**Crystals of space group Cmcm: mean nearest-neighbour distance and formation energy**

Below are the mean nearest-neighbour distance and formation energy of 17 crystals of space group Cmcm. They come from PET-OMat-S calculations in UPET 0.3.1. The column for mean atomic mass is derived from the formula rather than calculated.

```
crystal,mean atomic mass (u),mean nearest-neighbour distance (Å),formation energy (eV/atom)
K4Sb3,74.5,3.31,-0.42
MgBi2,147.4,3.14,-0.03
YAlSi,48.0,2.75,-0.62
MgAl2Cu,35.5,2.54,-0.18
BaSi6,43.7,2.54,-0.08
NbP,61.9,2.52,-0.75
LiPdSi2,42.4,2.51,-0.32
FeCo6Pt,75.6,2.51,-0.02
MnAl6,31.0,2.50,-0.18
AlCoRu,62.3,2.50,-0.20
SiGe2,57.8,2.41,0.02
Li2CuP,27.1,2.41,-0.54
Al2GaP3,36.1,2.37,-0.26
Au2SiP2,96.8,2.31,0.12
Zr2NbN3,52.9,2.24,-1.53
Ta2WC3,97.0,2.19,-0.33
WB,97.3,2.10,-0.35
```

We find no clear link between formation energy and mean atomic mass in these crystals. The formation energy is highest for Au2SiP2, at 0.12 eV/atom, and lowest for Zr2NbN3, at -1.53 eV/atom.